For this report, 7 crystals that contain oxygen were studied. Their minimum direct gaps, as calculated with r2SCAN+D3(BJ) in GPAW 26.7.0, are shown in the table. For the relaxation of the crystal structures, LDA was used, a different method from the one behind these values. The column with the mean atomic mass follows from the formula alone and is not a calculated result.

```
crystal,structure,minimum direct gap (eV),mean atomic mass (u)
LiGaO2,R-3m,5.373,27.2
Al2O3,R-3c,7.355,20.4
AlAgH2CO5,Imma,3.268,22.9
MgZn2O3,P3m1,1.831,33.8
Ga2O3,R-3c,3.980,37.5
SiO2,P3_121,7.025,20.0
In2O3,R-3c,1.974,55.5
```

Al2O3 has the largest minimum direct gap in the table (7.355 eV), while the smallest minimum direct gap belongs to MgZn2O3 (1.831 eV). The mean atomic mass and the minimum direct gap tend to move in opposite directions, so a higher mean atomic mass usually comes with a smaller minimum direct gap. LiGaO2 and AlAgH2CO5 go against this tendency. LiGaO2 has the higher mean atomic mass of the two (27.2 u against 22.9 u), but its minimum direct gap (5.373 eV) is larger than that of AlAgH2CO5 (3.268 eV). For Al2O3 7.355 eV, Ga2O3 3.980 eV, In2O3 1.974 eV, where only one element is replaced by the next one down its group, the minimum direct gap goes down with each step.